# Transverse speed of sound, formation energy, bulk modulus and shear modulus of crystals that contain iron

The table below lists the transverse speed of sound, formation energy, bulk modulus and shear modulus of 13 crystals that contain iron, all calculated with SevenNet-l3i5 in SevenNet 0.13.0.

```
crystal            transverse speed of sound (km/s)  formation energy (eV/atom)  bulk modulus (GPa)  shear modulus (GPa)
FeW3 (Fm-3m)                                    2.0                        0.16                 254                 63.2
FeCoPt6 (P4mm)                                  2.2                       -0.08                 244                 88.0
Fe2NiRu (P2/m)                                  2.6                        0.07                 242                 61.9
MnFe2NiB2 (Cmm2)                                3.7                       -0.32                 242                101.0
TaFe2W (Heusler)                                1.4                       -0.16                 224                 28.1
Ta2MnFe (P4/mmm)                                1.5                       -0.24                 222                 32.7
Mn6FeNi (Pm-3)                                  3.2                       -0.02                 215                 84.7
FeCoNi2 (Pmmm)                                  3.1                       -0.08                 194                 83.6
TaNb5Fe7 (R3m)                                  2.6                       -0.18                 192                 64.3
Mn4FeNiB4 (C2/m)                                3.4                       -0.35                 190                 81.1
Fe2Ni5 (C2/m)                                   2.8                       -0.08                 155                 67.8
Mn3FeCo4P4 (Pm)                                 3.0                       -0.64                 142                 64.1
LaFe3Si2 (P6/mmm)                               2.6                       -0.50                 136                 45.1
```

On the whole, the transverse speed of sound is higher where the shear modulus is higher. An exception is found in FeCoPt6 and Mn3FeCo4P4, where the crystal with the higher shear modulus, FeCoPt6 (88.0 GPa against 64.1 GPa), has the lower transverse speed of sound, 2.2 km/s against 3.0 km/s. The shear modulus ranges from 28.1 GPa for TaFe2W to 101.0 GPa for MnFe2NiB2.